## Bulk modulus, elastic constant C13, Poisson's ratio and elastic constant C11 across crystals of space group R-3m

This entry covers 18 crystals of space group R-3m. Their bulk modulus, elastic constant C13, Poisson's ratio and elastic constant C11 come from PET-OMat-S calculations run in UPET.

```
crystal   bulk modulus (GPa)  C13 (GPa)  Poisson's ratio  C11 (GPa)
K4CdAs2                 14.0        7.5            0.283         25
LaSm                    27.0       14.3            0.286         50
NaAsSe2                 39.6       22.8            0.252         83
BaHfAs2                 64.9       47.2            0.258        107
ScVAs2                  91.3       72.5            0.293        142
Al4CuRu                104.8       81.8            0.366        145
Al2Cu2Ag               110.7       70.8            0.347        150
LaPt2Si                117.7       81.6            0.377        188
CuScO2                 136.8       94.2            0.349        204
Al2NiCu5               141.5       70.3            0.392        248
InBiN2                 152.5      115.2            0.330        229
Cu6Pt                  154.2      102.4            0.335        255
NbWSi2                 160.5      139.2            0.325        248
GaFe6Si                164.2       76.7            0.326        300
Co3Cu                  176.0       91.1            0.301        321
YSc4N5                 183.9       82.9            0.196        373
Zr5C2N3                228.8      141.3            0.240        420
Nb2Ru3N5               286.5      240.5            0.392        441
```

Nb2Ru3N5 has the highest elastic constant C11 in the table, at 441 GPa, and K4CdAs2 the lowest, at 25 GPa. A higher elastic constant C11 tends to come with a higher bulk modulus in this table. It does not hold for Al2NiCu5 and InBiN2. Here the crystal with the higher elastic constant C11, Al2NiCu5 (248 GPa against 229 GPa), is also the one whose bulk modulus is lower (141.5 GPa against 152.5 GPa). For the 4 crystals that contain nitrogen, the mean elastic constant C11 is 366 GPa, while the other crystals average 176 GPa.